The minimum direct gap, electron affinity and mean nearest-neighbour distance reported here for 12 films with (010) faces that contain antimony are calculated values. They were obtained with VASP, using PBE.

```
crystal            crystal structure    film  minimum direct gap (eV)  electron affinity (eV)  mean nearest-neighbour distance (Å)
InSbTe3(010)                      Cc  16.3 Å                     0.81                     4.6                                 2.83
GaIn4Sb5(010)                     Cm   7.0 Å                     0.54                     4.3                                 2.80
BiSb3Te5Se(010)                   Cm   4.3 Å                     1.50                     3.5                                 2.76
Al2GaSb3(010)                   Imm2  13.2 Å                     0.98                     4.2                                 2.69
In3SbAsP(010)                   Imm2   6.6 Å                     0.59                     4.4                                 2.67
ZnSb(010)                       Pbca  11.7 Å                     0.66                     4.0                                 2.65
LiSbSe2(010)                      Cm  11.4 Å                     0.65                     4.3                                 2.61
MgSiSb2(010)                  Pna2_1   4.5 Å                     0.90                     4.2                                 2.59
Al2InSb2As(010)                   Cm   8.7 Å                     1.10                     3.9                                 2.58
Al3Ga2Sb3As2(010)                 Cm   6.4 Å                     0.41                     4.8                                 2.56
Ga4SbAs2P(010)                    Cm  10.3 Å                     0.78                     4.1                                 2.45
Al4SbAsP2(010)                    Cm   6.1 Å                     0.21                     5.0                                 2.41
```

With 1.50 eV, BiSb3Te5Se(010) has the largest minimum direct gap of all crystals in the table, whereas the minimum direct gap of Al4SbAsP2(010) is smallest, at 0.21 eV. The electron affinities and minimum direct gaps in the table are broadly anticorrelated: crystals with a larger electron affinity mostly show a smaller minimum direct gap.

Counter to this tendency, the minimum direct gap of InSbTe3(010) (0.81 eV) is larger than that of GaIn4Sb5(010) (0.54 eV), even though the electron affinity of InSbTe3(010) is larger (4.6 eV vs 4.3 eV). Averaged over the 3 crystals that contain phosphorus, the minimum direct gap is 0.53 eV. For the other crystals, the average is 0.84 eV.